Here we compare 14 crystals of space group P3m1 in terms of their shear modulus, elastic constant C11 and transverse speed of sound. The values were computed with SevenNet-l3i5, using SevenNet.

| crystal | shear modulus (GPa) | C11 (GPa) | transverse speed of sound (km/s) |
|---|---|---|---|
| ZrHfSiN3 | 106.2 | 353.40 | 3.46 |
| Y2Sc3InN6 | 104.6 | 326.72 | 4.36 |
| Hf3Ti3Si2C4 | 102.8 | 310.45 | 3.57 |
| Ti3Nb3Al2C4 | 86.6 | 316.85 | 3.97 |
| TaWC | 77.8 | 303.62 | 2.25 |
| TiTa2V5C4 | 77.3 | 315.80 | 3.08 |
| AlCoCuIr | 67.1 | 316.32 | 2.48 |
| NbCrC | 51.0 | 273.92 | 2.68 |
| La5YO9 | 28.0 | 189.63 | 2.10 |
| Tl2CO | 25.2 | 109.68 | 1.62 |
| Be2Hg2SeS3 | 21.2 | 76.75 | 1.90 |
| MnZnSO | 18.3 | 125.74 | 2.11 |
| InCuAu2 | 10.3 | 91.25 | 0.88 |
| ZnCuTe2 | 9.3 | 57.61 | 1.26 |

- The transverse speed of sound and the shear modulus broadly go together: where the transverse speed of sound is higher, the shear modulus is usually higher as well.
- A counterexample is provided by Ti3Nb3Al2C4 and ZrHfSiN3. With a transverse speed of sound of 3.97 km/s, Ti3Nb3Al2C4 lies above ZrHfSiN3 at 3.46 km/s, but its shear modulus, at 86.6 GPa, is lower than the 106.2 GPa found for ZrHfSiN3.
- Averaged over the 3 crystals that contain copper, the transverse speed of sound is 1.54 km/s, compared with 2.83 km/s for the remaining ones.